**Crystals that contain strontium, minimum direct gap and formation energy**

This entry lists 17 crystals that contain strontium together with their minimum direct gap and formation energy, which I obtained from PBE calculations in VASP 6.6.1.

| crystal | structure | minimum direct gap (eV) | formation energy (eV/atom) |
|---|---|---|---|
| BaSrF4 | Pmn2_1 | 6.8 | -3.85 |
| Ba2SrHf3O9 | Cmmm | 3.9 | -3.40 |
| Sr2NbAlO6 | P4/mmm | 1.1 | -2.97 |
| Sr3LiTaO6 | R-3c | 3.9 | -2.84 |
| SrLaGaO4 | I4mm | 3.6 | -2.72 |
| SrWO4 | I4_1/amd | 4.5 | -2.66 |
| BaSrTaInO6 | F-43m | 4.0 | -2.66 |
| Sr3MgPtO6 | R-3c | 2.6 | -2.27 |
| SrS | rock salt | 3.0 | -2.15 |
| SrLiLaSn3O9 | P3m1 | 1.1 | -2.07 |
| SrSeO4 | F-43m | 2.9 | -1.38 |
| SrMgI4 | R-3m | 2.2 | -1.28 |
| SrCd4PbO6 | Cmmm | 1.3 | -1.10 |
| Sr2H3I | P-3m1 | 2.7 | -0.88 |
| SrSn3Te4 | Pm-3m | 0.3 | -0.63 |
| SrLiN | P4_2/mmc | 0.8 | -0.52 |
| Sr2InSbN4 | C2/m | 0.6 | -0.16 |

On the whole, the minimum direct gap is smaller where the formation energy is higher. An exception I find is SrS, whose formation energy (-2.15 eV/atom) is higher than that of Sr2NbAlO6 (-2.97 eV/atom) while its minimum direct gap (3.0 eV) is larger than that of Sr2NbAlO6 (1.1 eV). Sr2H3I and SrLiLaSn3O9 likewise break the pattern. Of the two, Sr2H3I has the higher formation energy, -0.88 eV/atom against -2.07 eV/atom for SrLiLaSn3O9. Even so, the minimum direct gap I obtained for Sr2H3I, 2.7 eV, is larger than the 1.1 eV of SrLiLaSn3O9. For the 3 entries that contain barium, the mean formation energy comes to -3.30 eV/atom, compared with -1.69 eV/atom for all others.